**Computed mean nearest-neighbour distance and surface energy of films that contain silver**

This table gives the mean nearest-neighbour distance and surface energy of 14 films that contain silver. The values come from PBE calculations run in VASP 6.6.1.

```
crystal             crystal structure    film  mean nearest-neighbour distance (Å)  surface energy (J/m²)
InAgO2(10-10)                    R-3m   5.8 Å                                 2.05                   1.02
Zn3Ag(11-20)                    P-6m2   4.3 Å                                 2.62                   0.87
Ag3Pd(111)                 Cu3Au type  11.8 Å                                 2.86                   0.82
In3NiAg(11-20)                   P3m1   9.3 Å                                 2.70                   0.57
Ag2O(111)                       Pn-3m   8.3 Å                                 2.08                   0.48
Li2AgP(0001)                 P6_3/mmc   3.8 Å                                 2.49                   0.46
MgAgSb(100)                    P4/nmm  11.1 Å                                 2.85                   0.45
KAg3Se2(100)                     C2/m  22.6 Å                                 2.79                   0.42
AgPb(110)                   CsCl type  10.4 Å                                 3.10                   0.40
Ag2SO4(001)                      Fddd  12.3 Å                                 1.72                   0.30
Ag2CO3(001)                    P2_1/m  10.0 Å                                 1.58                   0.23
TlAgSe(010)                      Pnma   9.4 Å                                 2.78                   0.17
AgCl(001)                   rock salt   8.4 Å                                 2.78                   0.13
Cu3Ag2BrCl4(11-20)                R3m   3.9 Å                                 2.34                   0.02
```

AgPb(110) has the largest mean nearest-neighbour distance, with 3.10 Å. Ag2CO3(001) has the smallest, with 1.58 Å. The mean nearest-neighbour distance varies without a clear pattern when the crystals are compared by surface energy.